Crystals of space group P-43m that contain sulfur: calculated lattice parameter a and formation energy

For 15 crystals of space group P-43m that contain sulfur, the lattice parameter a and formation energy were calculated with MACE-MPA-0 using MACE 0.3.16, and the results are collected in the table below.

| crystal | a (Å) | formation energy (eV/atom) |
|---|---|---|
| Cu4SO | 4.63 | −0.266 |
| Zn4SO3 | 4.82 | −1.319 |
| Be3CuS4 | 4.99 | −0.784 |
| BeCu3S4 | 5.16 | −0.371 |
| Zn4S3O | 5.23 | −0.941 |
| Cu3AsS4 | 5.31 | −0.202 |
| MgZn3S4 | 5.51 | −0.960 |
| TaCu3S4 | 5.55 | −0.628 |
| Zn3CdS4 | 5.57 | −0.759 |
| Zn3HgS4 | 5.58 | −0.628 |
| Mg3ZnS4 | 5.64 | −1.262 |
| ZnHg3S4 | 5.86 | −0.293 |
| MgCd3S4 | 5.89 | −0.838 |
| KLi4Ag3S4 | 6.21 | −0.727 |
| Li4InAg3S4 | 6.22 | −0.598 |

In this table, the lattice parameter a and the formation energy show no clear relationship.